Each row of the table is one of 9 films with (010) faces. The columns give surface energy, ionisation energy and minimum direct gap, calculated with PBE and the program GPAW 26.7.0.

\begin{tabular}{lrrrrr}
\hline
crystal & crystal structure & film & surface energy (J/m²) & ionisation energy (eV) & minimum direct gap (eV) \\
\hline
Ba2LaNbO6(010) & C2/m & 6.1 Å & 0.8 & 4.6 & 2.3 \\
Sc2AlIn2N5(010) & Imm2 & 4.6 Å & 0.8 & 4.2 & 0.9 \\
Ga3In2P5(010) & Cm & 6.0 Å & 0.7 & 5.3 & 0.9 \\
In3AsP2(010) & Imm2 & 6.4 Å & 0.6 & 5.0 & 0.9 \\
SnPb2SeS2(010) & Cm & 6.4 Å & 0.5 & 4.3 & 0.9 \\
Zn3Te2S(010) & Cm & 12.6 Å & 0.3 & 5.2 & 1.5 \\
Mg4Te3Se(010) & Cm & 11.3 Å & 0.3 & 5.8 & 2.5 \\
TaTlS3(010) & Pnma & 3.5 Å & 0.2 & 6.4 & 1.3 \\
GaInS3(010) & Cm & 5.7 Å & 0.1 & 6.0 & 1.3 \\
\hline
\end{tabular}

The mean surface energy depends on the group. It is 0.3 J/m² for the 4 crystals that contain sulfur. It is 0.6 J/m² for those that do not. The surface energy and the ionisation energy are roughly opposed here. A higher surface energy generally comes with a lower ionisation energy. An example against the trend is Ga3In2P5(010) compared with SnPb2SeS2(010). With 0.7 J/m² against 0.5 J/m², Ga3In2P5(010) has the higher surface energy. Its ionisation energy, however, is higher: 5.3 eV against 4.3 eV.